### Calculated lattice parameter a, formation energy and density for crystals of space group P4/mmm that contain hydrogen

Below are lattice parameter a, formation energy and density of 12 crystals of space group P4/mmm that contain hydrogen. None of the values is measured. They were computed in MACE with MACE-MPA-0. The mean atomic mass is not a calculated result. It follows from the formula. Not all of these crystals are known to be makeable. The calculations do not settle this. Some exist only on paper.

```
crystal    a (Å)  mean atomic mass (u)  formation energy (eV/atom)  density (g/cm³)
LiZnH2     3.604                 18.58                       -0.02             3.24
SrZnH4     3.710                 26.17                       -0.01             3.74
LiMgH2     3.739                  8.32                       -0.06             1.18
SrMgH4     3.753                 19.33                       -0.32             2.56
CdPbH4     3.796                 53.94                        0.42             7.00
Mg2InTlH6  3.981                 37.39                        0.03             4.91
LiCdH2     4.018                 30.34                        0.07             4.12
Mg2AgH3O   4.063                 25.07                       -0.57             3.57
BaSrH4     4.295                 38.16                       -0.55             3.37
Cd2AsH     4.423                 75.19                        0.14             6.69
Cd2AgH3O   4.508                 50.24                        0.03             6.27
Ca2AsH     4.751                 39.02                       -0.93             2.96
```

Sorting by mean atomic mass roughly sorts by lattice parameter a too. The crystals with a higher mean atomic mass mostly show a larger lattice parameter a. Not every pair fits. For CdPbH4, the mean atomic mass is 53.94 u, higher than the 25.07 u of Mg2AgH3O. Its lattice parameter a of 3.796 Å is smaller than the 4.063 Å of Mg2AgH3O. Ca2AsH has the largest lattice parameter a in the table: 4.751 Å. LiZnH2 has the smallest: 3.604 Å.